### Band gaps for a set of crystals that contain rubidium

The table lists the band gaps of 13 crystals that contain rubidium, calculated with PBEsol in Elk 10.4.9. Prior to these calculations, the crystal structures were relaxed with PBE. Values of the mean atomic mass were obtained from the formula, not from the calculations.

| crystal | structure | mean atomic mass (u) | band gap (eV) |
|---|---|---|---|
| RbNbO3 | P4mm | 45.27 | 1.576 |
| RbKCl2 | P4/mmm | 48.87 | 4.631 |
| RbMnCuS2 | I-4m2 | 53.61 | 0.391 |
| RbKSn2O3 | R-3m | 58.57 | 1.119 |
| RbCl | rock salt | 60.46 | 4.700 |
| RbCdCl3 | cubic perovskite | 60.85 | 1.614 |
| Rb2S | antifluorite | 67.67 | 1.900 |
| Rb3BrCl2 | P-6m2 | 67.87 | 4.130 |
| RbBr | rock salt | 82.69 | 4.060 |
| Rb2Se | antifluorite | 83.30 | 1.707 |
| RbI | rock salt | 106.18 | 3.646 |
| RbNaAu2 | Heusler | 125.60 | 0.000 |
| CsRbAu2 | Heusler | 153.08 | 0.720 |

The data give no indication of a systematic dependence of the mean atomic mass on the band gap.